# Ionisation energy and minimum direct gap across sheets that contain germanium, calculated values

I ran LDA calculations in SIESTA for 11 sheets that contain germanium and collected their ionisation energy and minimum direct gap in the table below.

| crystal | form | ionisation energy (eV) | minimum direct gap (eV) |
|---|---|---|---|
| GeTe | single layer | 4.3 | 0.8 |
| Ge2SeS | single layer | 4.6 | 1.1 |
| GaGeTe | 2 layers | 4.7 | 0.6 |
| GeS | single layer | 4.7 | 1.3 |
| GeBi2Te4 | 2 layers | 4.9 | 0.6 |
| GeSnBi4Te8 | single layer | 5.2 | 1.0 |
| GeAs | single layer | 5.3 | 1.6 |
| Ge2Bi2Se5 | single layer | 5.7 | 0.8 |
| GeSnSe4 | single layer | 5.9 | 0.4 |
| Sc2Ge2S5 | single layer | 6.0 | 0.9 |
| ZnGeBr6 | single layer | 6.9 | 1.3 |

There is no consistent pattern linking ionisation energy to minimum direct gap among these entries.